Crystals of space group Pm-3m: band gap and density

Listed: band gap and density of 10 crystals of space group Pm-3m, computed with PBE+D3(BJ) in SIESTA 5.4.2. The mean atomic mass is given by the chemical formula alone and was not calculated.

| crystal | mean atomic mass (u) | band gap (eV) | density (g/cm³) |
|---|---|---|---|
| KNa3H4 | 14.01 | 2.94 | 1.474 |
| K4I3F | 69.51 | 3.88 | 2.939 |
| Na3LiBr4 | 49.44 | 4.47 | 3.353 |
| NaLi3Br4 | 45.43 | 4.89 | 3.515 |
| Mg3CdO4 | 31.17 | 1.13 | 4.794 |
| MgCd3O4 | 53.19 | 0.00 | 7.001 |
| Mg3ZnO4 | 25.29 | 2.35 | 4.385 |
| Sr3SnO | 79.51 | 0.00 | 4.927 |
| Sr3PbO | 97.21 | 0.00 | 5.937 |
| K4IF3 | 42.54 | 4.60 | 2.491 |

A tendency is seen: as the band gap rises, the density mostly falls. Compare NaLi3Br4 (band gap 4.89 eV, density 3.515 g/cm³) with KNa3H4 (band gap 2.94 eV, density 1.474 g/cm³). NaLi3Br4 has the larger band gap, yet the higher density.

Band gaps calculated with PBE+D3(BJ) are usually smaller than measured ones.